We ran r2SCAN calculations in VASP 6.6.1 for 12 films that contain germanium and report their density of states near the Fermi level, surface energy and work function in the following table.

| crystal | crystal structure | film | DOS within 0.2 eV of the Fermi level (states/eV per atom) | surface energy (J/m²) | work function (eV) |
|---|---|---|---|---|---|
| CaNiGe(100) | P4/nmm | 6.2 Å | 0.559 | 0.95 | 3.1 |
| ThGe2(001) | Cmcm | 7.9 Å | 0.400 | 0.98 | 3.7 |
| V3GeN(110) | Cmcm | 5.7 Å | 0.699 | 2.30 | 3.9 |
| Ti2SiGe(100) | Pmn2_1 | 7.3 Å | 0.602 | 1.75 | 3.9 |
| TiSiGe(010) | Fdd2 | 10.8 Å | 0.632 | 1.84 | 4.0 |
| YGe3(001) | Cmcm | 5.8 Å | 0.559 | 1.08 | 4.1 |
| VMo4Si2Ge(101) | I4/mcm | 6.5 Å | 0.704 | 2.22 | 4.3 |
| YPd2Ge2(100) | I4/mmm | 8.4 Å | 0.549 | 1.40 | 4.3 |
| GeC(001) | rock salt | 10.8 Å | 0.302 | 0.77 | 4.6 |
| CoNiSi3Ge(11-20) | R3m | 3.8 Å | 0.452 | 1.44 | 4.7 |
| IrGe(010) | Pnma | 7.1 Å | 0.472 | 1.73 | 4.8 |
| Ni3Ge(111) | Cu3Au type | 4.1 Å | 1.413 | 1.77 | 4.9 |

As a rule, the density of states near the Fermi level tends to be higher where the surface energy is higher. Against the tendency, the density of states near the Fermi level of CoNiSi3Ge(11-20) is lower than that of CaNiGe(100) (0.452 states/eV per atom against 0.559 states/eV per atom), even though CoNiSi3Ge(11-20) has the higher surface energy (1.44 J/m² against 0.95 J/m²). A further exception is IrGe(010) compared with YGe3(001). The surface energy of IrGe(010) is higher (1.73 J/m² versus 1.08 J/m²), while its density of states near the Fermi level is lower (0.472 states/eV per atom versus 0.559 states/eV per atom). Of all entries, V3GeN(110) has the highest surface energy (2.30 J/m²), while GeC(001) has the lowest (0.77 J/m²).